### Table of formation energy and band gap for crystals of space group P3m1

We calculated the formation energy and band gap of 6 crystals of space group P3m1 with r2SCAN-L, using VASP 6.6.1. The results are listed below.

```
crystal    formation energy (eV/atom)  band gap (eV)
HfTa2SiC4                      -0.127            0.0
NbWSi2C4                        0.065            0.0
GaAuPd2Sn                      -0.275            0.0
MgTiN2                         -1.388            1.7
MgHfN2                         -1.568            2.7
MgZrN2                         -1.480            2.4
```

- Down the group, the band gap rises without a break: MgTiN2 1.7 eV, MgZrN2 2.4 eV, MgHfN2 2.7 eV.
- There is a tendency for the formation energy to be lower when the band gap is larger.
- The mean band gap is 2.3 eV among the 3 crystals that contain magnesium and 0.0 eV among the rest.

Calculations of this kind do not show whether all of these crystals can be made. Some of them exist only on paper.